## Formation energy, mean nearest-neighbour distance and minimum direct gap across crystals that contain tellurium

Using Quantum ESPRESSO at the vdW-DF3-opt1 level, we have calculated the formation energy, mean nearest-neighbour distance and minimum direct gap of 8 crystals that contain tellurium, and the table below sets them side by side. The mean atomic mass in the table is not a result of the calculations but follows directly from the formula.

```
crystal	structure	formation energy (eV/atom)	mean nearest-neighbour distance (Å)	mean atomic mass (u)	minimum direct gap (eV)
Pb2TeSe	Pmn2_1	-0.45	3.0719	155.24	0.405
BiTeI	P3m1	-0.51	3.1198	154.49	1.129
SbTeI	P3m1	-0.40	3.0613	125.42	0.766
Sn2TeSe	Pmn2_1	-0.36	2.8701	111.00	0.577
AsTeI	P3m1	-0.29	2.8895	109.81	1.046
PTeI	P3m1	-0.13	2.7963	95.16	0.845
Ge2TeSe	Pmn2_1	-0.14	2.6637	87.96	0.443
Al2TeSeS	Cc	-0.85	2.3756	58.52	2.519
```

The mean nearest-neighbour distance ranges from 2.3756 Å for Al2TeSeS up to 3.1198 Å for BiTeI. In most cases, a crystal with a higher mean atomic mass also has a larger mean nearest-neighbour distance, though this should be read as a tendency rather than a strict rule. Pb2TeSe is one case that doesn't fit. Its mean atomic mass of 155.24 u is higher than the 154.49 u of BiTeI. Its mean nearest-neighbour distance of 3.0719 Å is smaller than the 3.1198 Å of BiTeI. Consider PTeI 2.7963 Å, AsTeI 2.8895 Å, SbTeI 3.0613 Å, BiTeI 3.1198 Å. Here one element moves down its group of the periodic table, and the mean nearest-neighbour distance grows steadily from one member to the next.